Defect formation energy and gap between filled and empty levels of point defects in crystals that contain nitrogen

Listed below are 15 point defects in crystals that contain nitrogen together with their defect formation energy and gap between filled and empty levels. These quantities were computed at the PBEsol level, and GPAW 26.7.0 was used for all calculations.

| crystal | crystal structure | defect | defect formation energy (eV) | gap between filled and empty levels (eV) |
|---|---|---|---|---|
| SiGe5N8 | Pm | Si-on-Ge antisite (site 4 of 5), cell of 28 atoms | -2.35 | 2.596 |
| Si3GeSn2N8 | Pm | Ge-on-Sn antisite (site 1 of 2), cell of 28 atoms | -1.33 | 2.057 |
| ZrTlCuN2 | P-4m2 | Cu vacancy, cell of 39 atoms | 0.08 | 0.000 |
| InN | zinc blende | N vacancy, cell of 31 atoms | 1.41 | 0.000 |
| SiGeN2O | Cm | Ge-on-Si antisite, cell of 30 atoms | 2.77 | 3.599 |
| Sc4AlN5 | C2/m | N interstitial, cell of 31 atoms | 2.94 | 0.000 |
| LaY3N4 | Cmmm | Y interstitial, cell of 33 atoms | 4.54 | 0.000 |
| Ca2IN | R-3m | Ca vacancy, cell of 27 atoms | 5.12 | 0.080 |
| Si3Ge3N8 | R3 | N vacancy (next to 3 Si), cell of 27 atoms | 5.23 | 0.000 |
| Si3N4 | P31c | Si interstitial, cell of 29 atoms | 5.46 | 0.745 |
| MgSiN2 | P3m1 | Mg vacancy, cell of 35 atoms | 5.51 | 0.176 |
| Mg2SiSnN4 | I-4 | Mg-on-Si antisite, cell of 40 atoms | 5.84 | 0.000 |
| AlN | rock salt | N vacancy, +0.8% biaxial strain in the (111) plane, cell of 31 atoms | 6.33 | 0.000 |
| Mg2NCl | R-3m | Mg interstitial, cell of 29 atoms | 6.48 | 0.523 |
| Ti2BrN2F | – | Ti vacancy (4-fold site), sheet, cell of 23 atoms | 9.92 | 0.232 |

Averaged over the 4 crystals that contain germanium, the gap between filled and empty levels is 2.063 eV. For the rest of the table, the average is 0.160 eV. No consistent trend linking the gap between filled and empty levels to the defect formation energy can be identified from the values listed. The defects are considered in the neutral state, with energies given for exchange of atoms with the pure elements.